Crystals that contain cobalt: elastic constant C12 and elastic constant C33

We calculated elastic constant C12 and elastic constant C33 for 8 crystals that contain cobalt with MEAM, running LAMMPS. The values follow.

```
crystal	C12 (GPa)	C33 (GPa)
FeCo9 (P-6m2)	144.38	350
Co5Cu (P-6m2)	141.57	309
Ti5Co11 (P4mm)	144.30	213
Co2Ni (I4/mmm)	109.30	285
CoNi4 (I4/m)	131.64	270
Fe2Co2Ni (R3m)	143.51	322
MnCo3 (P4/mmm)	186.63	208
CoCu (P-3m1)	135.82	271
```

Elastic constant C33 and elastic constant C12 show no clear relation in this table. At the ends of the elastic constant C12 range stand Co2Ni, with 109.30 GPa, and MnCo3, with 186.63 GPa.